This section looks at 12 films with (101) faces that contain oxygen. For each of them, the mean nearest-neighbour distance, ionisation energy, band gap and surface energy were calculated with PBEsol, using the unnamed code.

| crystal | crystal structure | film | mean nearest-neighbour distance (Å) | ionisation energy (eV) | band gap (eV) | surface energy (J/m²) |
|---|---|---|---|---|---|---|
| LaZnPO(101) | P4/nmm | 3.6 Å | 2.2712 | 3.977 | 1.789 | 0.8 |
| Ba3Lu2O6(101) | I4/mmm | 12.6 Å | 2.2337 | 4.085 | 2.717 | 0.7 |
| Ba3Sc2O6(101) | I4/mmm | 12.1 Å | 2.1800 | 4.281 | 2.543 | 0.7 |
| GdNbO4(101) | I4_1/a | 4.7 Å | 1.9503 | 5.210 | 2.856 | 1.0 |
| CaMoO4(101) | I4_1/a | 14.2 Å | 1.8686 | 6.185 | 3.526 | 0.6 |
| HfO2(101) | P4_2/nmc | 5.8 Å | 2.0836 | 6.626 | 4.190 | 1.2 |
| ZrO2(101) | P4_2/nmc | 14.7 Å | 2.0699 | 6.818 | 3.608 | 1.2 |
| YVO4(101) | I4_1/a | 4.6 Å | 1.7858 | 6.977 | 3.428 | 0.7 |
| BeO(101) | P4_2/mnm | 9.3 Å | 1.5644 | 7.245 | 5.571 | 1.8 |
| GeO2(101) | rutile | 9.7 Å | 1.8134 | 7.343 | 1.761 | 1.6 |
| ScVO4(101) | I4_1/a | 4.4 Å | 1.7531 | 7.382 | 3.228 | 0.5 |
| TiO2(101) | I4_1/amd | 7.0 Å | 1.8479 | 7.669 | 2.824 | 0.5 |

Among these crystals, the mean nearest-neighbour distance is largest for LaZnPO(101) (2.2712 Å) and smallest for BeO(101) (1.5644 Å). As a rough trend, the ionisation energy is lower for crystals whose mean nearest-neighbour distance is larger. TiO2(101) and BeO(101) go against this tendency. TiO2(101) has the larger mean nearest-neighbour distance of the two (1.8479 Å against 1.5644 Å), but its ionisation energy (7.669 eV) is higher than that of BeO(101) (7.245 eV). CaMoO4(101) and TiO2(101) are almost equal in mean nearest-neighbour distance, at 1.8686 Å and 1.8479 Å, yet they differ clearly in ionisation energy, which is 6.185 eV for CaMoO4(101) and 7.669 eV for TiO2(101).